### Minimum direct gap, ionisation energy and electron affinity across films with (10-10) faces

This memo reports minimum direct gap, ionisation energy and electron affinity for 12 films with (10-10) faces. All values come from PBE0@PBE calculations in GPAW. We relax all structures with PBEsol before these calculations.

```
crystal	crystal structure	film	minimum direct gap (eV)	ionisation energy (eV)	electron affinity (eV)
ZnS(10-10)	wurtzite	9.8 Å	4.26	7.166	2.905
Mg6Te5Se(10-10)	P-3m1	7.1 Å	2.37	5.052	2.686
NaSrAs(10-10)	P-62m	20.2 Å	1.74	3.579	1.838
AlN(10-10)	wurtzite	5.4 Å	4.64	6.995	2.469
Rb2LiRhCl6(10-10)	P-3m1	11.9 Å	4.18	6.797	2.619
YF3(10-10)	P-3m1	6.8 Å	10.25	11.131	1.012
BaCl2(10-10)	P-62m	20.7 Å	6.72	8.218	1.496
SiC(10-10)	P6_3mc	5.3 Å, H-capped	4.89	6.105	1.217
SnO2(10-10)	P3_121	10.6 Å	3.57	9.407	5.837
GaAs(10-10)	wurtzite	10.4 Å	2.27	5.605	3.334
AlSb(10-10)	wurtzite	3.8 Å	3.47	5.949	2.704
GaP(10-10)	wurtzite	6.6 Å	3.06	6.080	3.211
```

The ionisation energy ranges from 3.579 eV for NaSrAs(10-10) up to 11.131 eV for YF3(10-10). Crystals with a larger minimum direct gap mostly have a higher ionisation energy as well. Compare SiC(10-10) and SnO2(10-10). The minimum direct gap of SiC(10-10) is larger, 4.89 eV against 3.57 eV, yet its ionisation energy of 6.105 eV is lower than the 9.407 eV of SnO2(10-10).